## Results for point defects in crystals that contain magnesium: gap between filled and empty levels and defect formation energy

The table below lists the gap between filled and empty levels and defect formation energy of 19 point defects in crystals that contain magnesium, all calculated with PBEsol in VASP.

```
crystal,crystal structure,defect,gap between filled and empty levels (eV),defect formation energy (eV)
MgZn2O3,P3m1,"O vacancy (site 1 of 6), cell of 35 atoms",0.754,5.4
Mg2ZnO3,C2/m,"O vacancy (site 2 of 4), cell of 23 atoms",1.743,6.0
MgGeO3,R-3,"O vacancy, cell of 39 atoms",2.641,5.0
MgZn4Cd3O8,Cm,"Cd interstitial, cell of 33 atoms",0.111,3.2
MgSnO2,P2_1/m,"O vacancy (next to 3 Mg and 1 Sn), cell of 31 atoms",0.495,5.3
MgGeN2,Pna2_1,"Ge interstitial, cell of 33 atoms",0.667,6.8
MgSiN2,I-42d,"Mg vacancy, cell of 31 atoms",0.245,5.9
MgSc2S4,spinel,"Sc-on-Mg antisite, cell of 28 atoms",0.000,-0.4
Mg2SiSnN4,Ama2,"Si-on-Sn antisite, cell of 32 atoms",0.763,-2.5
CaMgTe2,P3m1,"Mg interstitial, +1.2% biaxial strain in the (0001) plane, cell of 37 atoms",0.217,1.1
Mg3Zn2O5,R-3m,"Mg-on-Zn antisite, cell of 40 atoms",2.531,-2.9
MgZnAl2Ga2O8,Imm2,"O vacancy (next to 2 Al, 1 Ga and 1 Mg), cell of 27 atoms",2.158,6.1
MgSn2Br6,P-31m,"Mg-on-Sn antisite, cell of 27 atoms",1.829,-2.1
Mg3ZnO4,Pm,"Zn-on-Mg antisite (site 2 of 3), cell of 32 atoms",2.322,2.4
MgCd2Hg3Te6,P3m1,"Cd vacancy (site 2 of 2), cell of 35 atoms",0.000,2.3
MgCdI4,–,"I vacancy (next to 1 Cd and 2 Mg), sheet, cell of 35 atoms",0.000,2.8
Mg3Sb2,P-3m1,"Mg interstitial, −1.5% biaxial strain in the (0001) plane, cell of 46 atoms",0.000,1.1
CaMgO4,P2_1/c,"Ca vacancy, cell of 23 atoms",0.000,7.8
MgNiO2,R-3m,"O interstitial, cell of 29 atoms",0.622,2.1
```

With a defect formation energy of 6.0 eV for the O vacancy in Mg2ZnO3 and 5.9 eV for the Mg vacancy in MgSiN2, the two are almost equal in defect formation energy. Their gap between filled and empty levels values, 1.743 eV and 0.245 eV, are not. If you compare defect formation energy with gap between filled and empty levels row by row, no consistent trend shows up. Grouping the rows helps here: the crystals that contain zinc, 6 in all, have a mean gap between filled and empty levels of 1.603 eV, and the others have a mean of 0.575 eV.